The table below lists volume per atom and maximum zone-centre phonon frequency without LO shift for 17 crystals that contain strontium, calculated with PBE in GPAW 26.7.0.

| crystal | volume per atom (Å³) | max. phonon at Γ, no LO shift (cm⁻¹) |
|---|---|---|
| SrReH9 (P6_3/mmc) | 9.16 | 2083.77 |
| Sr2HfGeO6 (Fm-3m) | 12.75 | 818.51 |
| Sr2HfTiO6 (I4/m) | 13.13 | 802.78 |
| Sr2HfSnO6 (I4/m) | 13.84 | 769.02 |
| BaSrHfSnO6 (I-4) | 14.31 | 755.89 |
| BaSrHf2O6 (Imm2) | 14.52 | 790.51 |
| BaSrZr2O6 (R3m) | 14.79 | 789.06 |
| SrBIF4 (F-43m) | 18.37 | 987.21 |
| SrNi2As2 (I4/mmm) | 18.42 | 226.23 |
| Sr2ClF3 (R3m) | 20.72 | 313.35 |
| SrCuF3 (P2/m) | 21.52 | 546.97 |
| SrGaSnH (P3m1) | 22.62 | 1154.25 |
| SrSi2 (P6/mmm) | 23.20 | 387.80 |
| SrAl2 (cubic Laves) | 23.83 | 282.15 |
| SrSi (Cmcm) | 27.84 | 334.17 |
| BaSrGa4 (Pmmm) | 28.26 | 208.68 |
| NaSrIn3P4 (P-43m) | 28.29 | 349.42 |

The highest maximum zone-centre phonon frequency without LO shift in the table belongs to SrReH9 at 2083.77 cm⁻¹, the lowest to BaSrGa4 at 208.68 cm⁻¹. Volume per atom generally runs against maximum zone-centre phonon frequency without LO shift: crystals whose maximum zone-centre phonon frequency without LO shift is higher mostly have a smaller volume per atom. An exception: SrGaSnH has a maximum zone-centre phonon frequency without LO shift of 1154.25 cm⁻¹ against 755.89 cm⁻¹ for BaSrHfSnO6, so the higher value, but a volume per atom of 22.62 Å³ against 14.31 Å³, which is larger. SrBIF4 and Sr2HfSnO6 also break the tendency. SrBIF4 has the higher maximum zone-centre phonon frequency without LO shift of the two, 987.21 cm⁻¹ against 769.02 cm⁻¹, but its volume per atom of 18.37 Å³ is larger than the 13.84 Å³ of Sr2HfSnO6.

PBE usually gives volumes slightly larger than measured, and so densities slightly too low. Some of these crystals exist only on paper. Calculations of this kind cannot show whether all of them can be made.